**Table of distance to the site's neighbours, change in volume per atom and substitution energy: lutetium-doped crystals**

r2SCAN+rVV10 calculations in the unnamed plane-wave code gave the distance to the site's neighbours, change in volume per atom and substitution energy listed here for 10 lutetium-doped crystals.

| crystal | crystal structure | defect | mean distance to neighbours (Å) | change in volume (%) | substitution energy (eV) |
|---|---|---|---|---|---|
| MoO3 | P2_1/c | Lu-doped, cell of 32 atoms | 2.15 | 4.4 | 2.55 |
| PbTiO3 | P4mm | Lu-doped, cell of 40 atoms | 2.13 | 3.3 | 1.63 |
| Y3Ge5 | P-62c | Lu-doped, cell of 32 atoms | 3.08 | -0.5 | 0.38 |
| SrSc2O4 | Cmcm | Lu-doped, cell of 42 atoms | 2.21 | 1.0 | 0.17 |
| Y2O3 | C2/m | Lu-doped, cell of 30 atoms | 2.33 | -0.6 | 0.10 |
| WSe2 | P6_3/mmc | Lu-doped, cell of 24 atoms | 2.66 | 3.2 | -0.19 |
| ScInTe3 | Cmc2_1 | Lu-doped, cell of 30 atoms | 3.02 | 0.9 | -0.24 |
| SnS2 | P6_3mc | Lu-doped, cell of 24 atoms | 2.64 | -1.3 | -2.58 |
| Ba3MoO6 | C2/m | Lu-doped, cell of 40 atoms | 2.24 | -3.0 | -2.60 |
| Ge2Sb2Te5 | P-3m1 | Lu-doped, cell of 36 atoms | 3.01 | 0.4 | -3.28 |

Of all entries, Lu-doped MoO3 has the largest change in volume per atom, at 4.4 %, while Lu-doped Ba3MoO6 has the smallest, at -3.0 %. The substitution energy mostly rises with the change in volume per atom: a larger change in volume per atom tends to come with a higher substitution energy. Lu-doped WSe2 goes against this: its change in volume per atom is larger than that of Lu-doped Y3Ge5 (3.2 % against -0.5 %), yet its substitution energy is lower (-0.19 eV against 0.38 eV).